Below are 7 crystals that contain antimony with their volume per atom and density of states near the Fermi level. The values come from calculations with rev-vdW-DF2, run in CP2K. The mean atomic mass needs no calculation. The formula alone fixes it.

| crystal | structure | volume per atom (Å³) | DOS within 0.2 eV of the Fermi level (states/eV per atom) | mean atomic mass (u) |
|---|---|---|---|---|
| GaGe2SbTe5 | R3m | 30.257 | 0.33 | 108.30 |
| AlInSbP | P3m1 | 27.945 | 0.10 | 73.63 |
| Al4Sb2AsN | R3m | 23.250 | 0.17 | 55.05 |
| AlIn3Sb2N2 | Cmm2 | 22.960 | 0.28 | 80.37 |
| WSbBr | P-6m2 | 22.921 | 0.80 | 128.50 |
| WSb2 | I4/mcm | 21.911 | 0.74 | 142.45 |
| TiGeSb | P4/nmm | 19.480 | 0.47 | 80.75 |

The density of states near the Fermi level is highest for WSbBr (0.80 states/eV per atom) and lowest for AlInSbP (0.10 states/eV per atom). In general, the higher the density of states near the Fermi level, the higher the mean atomic mass. One exception is Al4Sb2AsN against AlInSbP. Al4Sb2AsN has the higher density of states near the Fermi level (0.17 states/eV per atom against 0.10 states/eV per atom), but its mean atomic mass is lower: 55.05 u against 73.63 u. The mean density of states near the Fermi level is 0.18 states/eV per atom for the 3 crystals that contain aluminium and 0.58 states/eV per atom for the rest.